Table of Young's modulus, bulk modulus, elastic constant C44 and density for crystals of three elements

Using SevenNet with SevenNet-0+D3(BJ), we calculated the Young's modulus, bulk modulus, elastic constant C44 and density of 17 crystals of three elements. The table summarises these values.

\begin{tabular}{lrrrrr}
\hline
crystal & structure & Young's modulus (GPa) & bulk modulus (GPa) & C44 (GPa) & density (g/cm³) \\
\hline
Al4Se3S & P3m1 & 32.43 & 24 & 5.23 & 3.257 \\
CsBaI3 & cubic perovskite & 21.61 & 29 & 3.95 & 3.769 \\
BSbO4 & I-4 & 52.18 & 35 & 25.83 & 4.067 \\
Sn3Se5S & P3m1 & 37.88 & 40 & 7.42 & 5.941 \\
In4BiSb3 & P-4m2 & 30.19 & 41 & 13.38 & 5.979 \\
ZrSeS & P3m1 & 56.41 & 41 & 12.44 & 4.902 \\
Hg4TeSe3 & P3m1 & 10.88 & 45 & 4.33 & 7.819 \\
CdSe3C & R-3c & 25.23 & 47 & 11.46 & 5.203 \\
Bi3SbSe6 & R3m & 41.10 & 47 & 16.70 & 7.299 \\
In3As2P & I-4m2 & 57.88 & 56 & 24.77 & 5.328 \\
Ca2NF & P-3m1 & 60.27 & 68 & 6.73 & 3.031 \\
LaNdO3 & P3m1 & 96.12 & 118 & 56.73 & 6.966 \\
In3BiO6 & R3 & 125.84 & 136 & 47.74 & 7.808 \\
Zn2PbO4 & spinel & 82.46 & 138 & 55.69 & 7.585 \\
Ga5In2N7 & I-4m2 & 187.71 & 165 & 101.49 & 6.359 \\
KTaO3 & cubic perovskite & 289.83 & 191 & 89.43 & 6.907 \\
Si6GeC7 & R3m & 305.45 & 217 & 105.12 & 3.667 \\
\hline
\end{tabular}

Crystals with a higher elastic constant C44 mostly have a higher Young's modulus as well, although this is a tendency rather than a strict rule. An exception appears with In4BiSb3 and Ca2NF. The Young's modulus of In4BiSb3 is lower (30.19 GPa, against 60.27 GPa for Ca2NF), even though In4BiSb3 has the higher elastic constant C44 (13.38 GPa, against 6.73 GPa). The highest elastic constant C44 in the table belongs to Si6GeC7 (105.12 GPa). The lowest elastic constant C44 belongs to CsBaI3 (3.95 GPa). For the 6 crystals that contain selenium, the mean elastic constant C44 comes to 9.60 GPa. The remaining crystals average 48.26 GPa.